Below are band gaps for 16 crystals that contain selenium. The values come from WC calculations run in FLEUR. These calculations used structures already relaxed with HSE06. The formula alone gives the mean atomic mass. It is not an output of the calculations.

```
crystal         structure  mean atomic mass (u)  band gap (eV)
CuAgHgSiSe4           I-4                  89.5          0.000
MgCdSe2             P-4m2                  73.7          1.335
CdSnPb2Se4            R3m                 120.2          0.225
LiAl2AgSe4            I-4                  60.6          1.909
Pb6Te3SeS2           Pmmm                 147.4          0.000
CdCu2SiSe2S2         Fmm2                  61.2          0.613
ZnCuAgSiSe4           I-4                  72.6          0.234
AlAu2BSe4             I-4                  93.5          0.215
AlAgSe2             I-42d                  73.2          1.095
AlAg2BSe4             I-4                  71.2          1.149
MgSe          zinc blende                  51.6          2.466
SnSe2               Fd-3m                  92.2          0.359
Al2GeSe             I-42d                  51.4          1.139
Sn4Se7S               R3m                  88.3          0.351
Al2CuAsSe2          I-4m2                  58.4          0.640
Sn4Se5S3               Cm                  80.5          0.404
```

Crystals with a larger band gap mostly have a lower mean atomic mass. The tendency does not always hold. For MgCdSe2, the band gap is larger than for CdCu2SiSe2S2 (1.335 eV against 0.613 eV), and still its mean atomic mass is higher (73.7 u against 61.2 u). Likewise, LiAl2AgSe4 does not follow the rule when set against Al2GeSe. Its band gap is larger (1.909 eV against 1.139 eV), but its mean atomic mass is higher (60.6 u against 51.4 u).